### Distance to the site's neighbours and change in volume per atom of point defects in crystals that contain gold

Listed are 7 point defects in crystals that contain gold with their distance to the site's neighbours and change in volume per atom, as calculated with PET-OMat-S in UPET 0.3.1.

```json
[
  {"crystal": "Cu3AuSn4", "crystal structure": "C2/m", "defect": "Li-doped, cell of 32 atoms", "mean distance to neighbours (Å)": 2.769, "change in volume (%)": -1.04},
  {"crystal": "Au4PbBi", "crystal structure": "I-4m2", "defect": "In-doped, −0.8% biaxial strain in the (001) plane, cell of 24 atoms", "mean distance to neighbours (Å)": 3.369, "change in volume (%)": -0.87},
  {"crystal": "Ti3Au", "crystal structure": "Pm-3n", "defect": "Pt-doped, cell of 32 atoms", "mean distance to neighbours (Å)": 2.824, "change in volume (%)": -0.51},
  {"crystal": "Au3Pt4", "crystal structure": "R-3m", "defect": "25% Pd", "mean distance to neighbours (Å)": 2.834, "change in volume (%)": -0.22},
  {"crystal": "Li2GaAu", "crystal structure": "F-43m", "defect": "Zn-doped, cell of 32 atoms", "mean distance to neighbours (Å)": 2.702, "change in volume (%)": -0.06},
  {"crystal": "Au", "crystal structure": "Cmcm", "defect": "12.5% Ag, +0.8% biaxial strain in the (11-20) plane", "mean distance to neighbours (Å)": 2.946, "change in volume (%)": 0.17},
  {"crystal": "CuAu2Sn3", "crystal structure": "P-31m", "defect": "25% Ga", "mean distance to neighbours (Å)": 2.861, "change in volume (%)": 0.31}
]
```

Across these crystals, the distance to the site's neighbours gives no clear indication of the change in volume per atom.